Computed values for films that contain vanadium: density of states near the Fermi level and work function

For 9 films that contain vanadium, we collect here the density of states near the Fermi level and work function as calculated with r2SCAN using VASP. The structures used here come from a prior relaxation with PBE.

```json
[
  {"crystal": "Sr2VO4(001)", "crystal structure": "I4/mmm", "film": "19.2 Å", "DOS within 0.2 eV of the Fermi level (states/eV per atom)": 0.332, "work function (eV)": 2.1},
  {"crystal": "VB2(11-20)", "crystal structure": "P6/mmm", "film": "6.0 Å", "DOS within 0.2 eV of the Fermi level (states/eV per atom)": 0.335, "work function (eV)": 5.4},
  {"crystal": "VSi2(0001)", "crystal structure": "P6_422", "film": "8.5 Å", "DOS within 0.2 eV of the Fermi level (states/eV per atom)": 0.373, "work function (eV)": 4.1},
  {"crystal": "VWN2(100)", "crystal structure": "Imm2", "film": "7.1 Å", "DOS within 0.2 eV of the Fermi level (states/eV per atom)": 0.505, "work function (eV)": 4.7},
  {"crystal": "TiVC2(10-10)", "crystal structure": "R-3m", "film": "5.2 Å", "DOS within 0.2 eV of the Fermi level (states/eV per atom)": 0.518, "work function (eV)": 4.1},
  {"crystal": "VN(10-10)", "crystal structure": "NiAs type", "film": "7.1 Å", "DOS within 0.2 eV of the Fermi level (states/eV per atom)": 0.651, "work function (eV)": 4.3},
  {"crystal": "V2CoRuSi2(100)", "crystal structure": "Pmn2_1", "film": "7.4 Å", "DOS within 0.2 eV of the Fermi level (states/eV per atom)": 0.727, "work function (eV)": 4.7},
  {"crystal": "V2CN(110)", "crystal structure": "P4/mmm", "film": "8.3 Å", "DOS within 0.2 eV of the Fermi level (states/eV per atom)": 0.773, "work function (eV)": 4.0},
  {"crystal": "VMoGe4(010)", "crystal structure": "P2_1/m", "film": "3.4 Å", "DOS within 0.2 eV of the Fermi level (states/eV per atom)": 1.061, "work function (eV)": 4.6}
]
```

The largest work function in the table belongs to VB2(11-20) (5.4 eV), and the smallest to Sr2VO4(001) (2.1 eV). Within this table, the density of states near the Fermi level and the work function show no clear relation to each other. Compare Sr2VO4(001) (density of states near the Fermi level 0.332 states/eV per atom, work function 2.1 eV) with VB2(11-20) (density of states near the Fermi level 0.335 states/eV per atom, work function 5.4 eV): nearly equal in density of states near the Fermi level, yet clearly apart in work function.